### Table of maximum gap near the Fermi level and maximum atomic spin moment for point defects in crystals that contain fluorine

For each of 8 point defects in crystals that contain fluorine, the maximum gap near the Fermi level and maximum atomic spin moment were calculated with PBE using CP2K 2026.2 and are given in the table below. Before these calculations, all structures had been relaxed with PBEsol.

```
crystal     crystal structure                                                                defect  max. gap near the Fermi level (eV)  max. spin moment of an atom (μB)
SnF2                 P4_12_12                                                                25% In                               1.558                               0.8
CaPbF4                   R-3m    Sb-doped, −1% biaxial strain in the (0001) plane, cell of 24 atoms                               3.125                               1.0
RbKAlAgF6               F-43m                                           K vacancy, cell of 39 atoms                               3.705                               0.2
VF2                    rutile  F vacancy, +0.5% biaxial strain in the (001) plane, cell of 23 atoms                               0.386                               3.4
Nb2Ag2N3F3                 C2                                                                25% Co                               0.418                               2.0
AlTlF4                 P4/mmm                                                               6.25% O                               3.213                               0.7
Tl2SiF6                 Fm-3m                                           F vacancy, cell of 35 atoms                               3.548                               0.5
Mg3NiF8                  P2/m                             F vacancy (site 3 of 4), cell of 23 atoms                               0.852                               1.4
```

Most crystals with a larger maximum atomic spin moment show a smaller maximum gap near the Fermi level. Compare Sb-doped CaPbF4 and SnF2 with 25% In. The maximum atomic spin moment is 1.0 μB for Sb-doped CaPbF4 and 0.8 μB for SnF2 with 25% In, and the maximum gap near the Fermi level is 3.125 eV for Sb-doped CaPbF4 and 1.558 eV for SnF2 with 25% In. The crystal with the larger maximum atomic spin moment thus has the larger maximum gap near the Fermi level, against the tendency. The extremes of maximum atomic spin moment are 3.4 μB for the F vacancy in VF2 and 0.2 μB for the K vacancy in RbKAlAgF6.